For 13 films that contain tin, I computed the mean nearest-neighbour distance, work function and surface energy with VASP at the PBEsol level, and the results are collected in the following table.

| crystal | crystal structure | film | mean nearest-neighbour distance (Å) | work function (eV) | surface energy (J/m²) |
|---|---|---|---|---|---|
| HgSn3(0001) | P6_3/mmc | 5.5 Å | 3.2124 | 4.369 | 0.374 |
| InSn(010) | C2/m | 8.2 Å | 3.1720 | 3.936 | 0.500 |
| NaSnSb(10-10) | P6_3mc | 7.5 Å | 2.9901 | 3.575 | 0.537 |
| AuSn(110) | CsCl type | 12.3 Å | 2.9478 | 4.362 | 0.496 |
| SnSb(100) | Pmna | 6.0 Å | 2.8980 | 3.809 | 0.349 |
| Sn2SeS(11-20) | R-3m | 6.2 Å | 2.7928 | 4.170 | 0.552 |
| InAu2Sn(100) | Pmn2_1 | 4.0 Å | 2.7794 | 4.327 | 0.663 |
| CuAgAu2Sn2(001) | Immm | 20.3 Å | 2.7517 | 4.599 | 0.786 |
| NiAuSn(001) | I4/mmm | 18.8 Å | 2.6557 | 4.548 | 0.815 |
| RuSn2(101) | I4/mcm | 4.2 Å | 2.6415 | 4.514 | 1.143 |
| PdPtSnSb(11-20) | P3m1 | 4.1 Å | 2.6237 | 4.566 | 0.813 |
| Ni2AuSn(001) | Cmcm | 6.5 Å | 2.5825 | 4.780 | 1.269 |
| CoSn2(101) | I4/mcm | 6.1 Å | 2.5749 | 4.332 | 0.946 |

The table shows a general trend of smaller mean nearest-neighbour distances in crystals with higher surface energies. The tendency does not hold for InSn(010) and SnSb(100). The surface energy is 0.500 J/m² for InSn(010) and 0.349 J/m² for SnSb(100), so it is higher for InSn(010), whereas the mean nearest-neighbour distance of InSn(010) (3.1720 Å) is larger than that of SnSb(100) (2.8980 Å). Among these crystals, the mean nearest-neighbour distance reaches its maximum of 3.2124 Å for HgSn3(0001) and its minimum of 2.5749 Å for CoSn2(101).